### Mean nearest-neighbour distance, density and band gap for a set of crystals that contain lithium

The table below gives mean nearest-neighbour distance, density and band gap for 12 crystals that contain lithium, calculated with r2SCAN using the unnamed plane-wave code. No calculation went into the mean atomic mass. It is derived from the formula of each crystal.

| crystal | structure | mean nearest-neighbour distance (Å) | density (g/cm³) | band gap (eV) | mean atomic mass (u) |
|---|---|---|---|---|---|
| Li2SO4 | P2_1/c | 1.60 | 2.2 | 6.93 | 16 |
| Li2TiF6 | P4_2/mnm | 1.90 | 3.1 | 5.11 | 20 |
| Li4HfCO6 | C2 | 1.69 | 4.0 | 5.03 | 26 |
| NaLi2TaSe3S | Cm | 2.44 | 3.0 | 3.02 | 61 |
| LiAgCl2 | Pmn2_1 | 2.41 | 3.3 | 2.87 | 46 |
| KNaLi6Pb2O8 | P1 | 2.02 | 5.0 | 2.00 | 36 |
| LiAg3O2 | R-3m | 1.92 | 6.2 | 1.14 | 60 |
| LiCdPd6 | P4/mmm | 2.73 | 10.4 | 0.00 | 95 |
| LiSc2Co | Heusler | 2.78 | 3.9 | 0.00 | 39 |
| Li2AsCl | P-6m2 | 2.55 | 2.7 | 0.00 | 31 |
| Li3Al2 | R-3m | 2.73 | 1.5 | 0.00 | 15 |
| LiCo2Si | Heusler | 2.34 | 6.4 | 0.00 | 38 |

The band gap and the mean nearest-neighbour distance mostly move in opposite directions: a larger band gap usually comes with a smaller mean nearest-neighbour distance. NaLi2TaSe3S and LiAg3O2 are an example where the tendency fails: the band gap of NaLi2TaSe3S is larger (3.02 eV against 1.14 eV), and still its mean nearest-neighbour distance, 2.44 Å, is larger than the 1.92 Å found for LiAg3O2.